Calculated band gap, electron affinity and ionisation energy across sheets that contain oxygen

We run GPAW with PBEsol on 13 sheets that contain oxygen and report their calculated band gap, electron affinity and ionisation energy in the table. The crystal structures stem from an earlier PBE relaxation.

\begin{tabular}{lrrr}
\hline
crystal & band gap (eV) & electron affinity (eV) & ionisation energy (eV) \\
\hline
GeSnO2 & 2.5 & 2.522 & 5.00 \\
PbO & 2.5 & 2.136 & 4.62 \\
ZnSnO2 & 2.5 & 2.614 & 5.09 \\
SnPbO2 & 2.4 & 1.984 & 4.43 \\
MgPbO2 & 2.4 & 2.117 & 4.54 \\
CaSnO2 & 1.9 & 1.818 & 3.73 \\
MoO3 & 1.8 & 6.654 & 8.50 \\
Pb4SO3 & 1.5 & 2.734 & 4.24 \\
Pb2SO & 1.3 & 2.925 & 4.26 \\
MnPO3 & 1.3 & 5.398 & 6.67 \\
BrO3 & 0.9 & 7.188 & 8.11 \\
CuAuBr2O4 & 0.8 & 5.489 & 6.32 \\
Bi2Te2O & 0.4 & 4.531 & 4.96 \\
\hline
\end{tabular}

At 8.50 eV, the ionisation energy of MoO3 exceeds that of every other crystal here, and at 3.73 eV, the ionisation energy of CaSnO2 falls below all the rest. Crystals with a larger electron affinity mostly have a higher ionisation energy as well. Pb4SO3 and PbO run against this tendency: Pb4SO3 has the larger electron affinity of the two (2.734 eV against 2.136 eV), yet its ionisation energy, 4.24 eV, is lower than that of PbO, 4.62 eV. The comparison of Pb2SO with GeSnO2 gives a further exception. With 2.925 eV against 2.522 eV, Pb2SO has the larger electron affinity, while its ionisation energy of 4.26 eV is lower than the 5.00 eV of GeSnO2. The mean ionisation energy reaches 4.42 eV among the 5 crystals that contain lead and 6.05 eV among the rest.